Below are 14 crystals of space group Pmn2_1. Their density and mean nearest-neighbour distance were calculated with PBEsol. The program was GPAW. The mean atomic mass is not a result of the calculations. It follows from the formula.

| crystal | mean atomic mass (u) | density (g/cm³) | mean nearest-neighbour distance (Å) |
|---|---|---|---|
| InAlN2 | 42.5 | 5.532 | 1.95 |
| MoSnS5 | 53.6 | 3.305 | 2.25 |
| MgZnO2 | 30.4 | 4.260 | 1.97 |
| AgGaS2 | 60.4 | 4.673 | 2.31 |
| Zr2SiGe | 70.8 | 6.609 | 2.63 |
| Mg2Cu2SnSb | 69.4 | 5.951 | 2.65 |
| PtIrGe2 | 133.1 | 14.082 | 2.47 |
| Si3Sn | 50.7 | 3.631 | 2.40 |
| ZnGa4Au | 90.2 | 8.630 | 2.63 |
| Al2SeS | 41.2 | 2.827 | 2.37 |
| FeTeSe | 87.5 | 8.009 | 2.40 |
| AuRuGe2 | 110.8 | 11.373 | 2.48 |
| In2PN | 68.7 | 5.775 | 2.25 |
| Ag3PSe4 | 83.8 | 5.979 | 2.37 |

As a rule, a larger mean nearest-neighbour distance goes with a higher mean atomic mass in this table. Compare Mg2Cu2SnSb with PtIrGe2. Mg2Cu2SnSb has a mean nearest-neighbour distance of 2.65 Å, PtIrGe2 one of 2.47 Å. Still, Mg2Cu2SnSb has a lower mean atomic mass, with 69.4 u against 133.1 u. No crystal in the table has a mean nearest-neighbour distance above that of Mg2Cu2SnSb, which is 2.65 Å. No crystal has one below that of InAlN2, which is 1.95 Å.